Mean nearest-neighbour distance and surface energy of films that contain titanium

Using MACE at the MACE-MPA-0 level, we obtain the mean nearest-neighbour distance and surface energy for 11 films that contain titanium. The table below summarizes them.

| crystal | crystal structure | film | mean nearest-neighbour distance (Å) | surface energy (J/m²) |
|---|---|---|---|---|
| TiVO4(100) | Cmmm | 6.4 Å | 1.859 | 0.21 |
| TiSiC2(11-20) | P3m1 | 4.8 Å | 1.888 | 1.95 |
| TiO(10-10) | P-62m | 15.6 Å | 2.003 | 1.14 |
| Ti3CN2(010) | Immm | 8.5 Å | 2.067 | 1.67 |
| TiNbN2(001) | I4_1/amd | 10.7 Å | 2.101 | 1.08 |
| TiNiSi(110) | half-Heusler | 3.9 Å | 2.263 | 1.99 |
| TiNiCu(110) | I4mm | 8.9 Å | 2.456 | 1.70 |
| TiSi2(001) | Cmcm | 9.0 Å | 2.468 | 1.90 |
| TiTaSi2(010) | Immm | 9.1 Å | 2.593 | 1.25 |
| HfTiSi2Ge2(100) | C2 | 6.6 Å | 2.617 | 1.45 |
| TiAl(110) | P4/mmm | 11.9 Å | 2.775 | 1.63 |

TiAl(110) shows the largest mean nearest-neighbour distance in the table (2.775 Å), while TiVO4(100) shows the smallest (1.859 Å). Across the table, the surface energy and the mean nearest-neighbour distance vary without a recognizable pattern.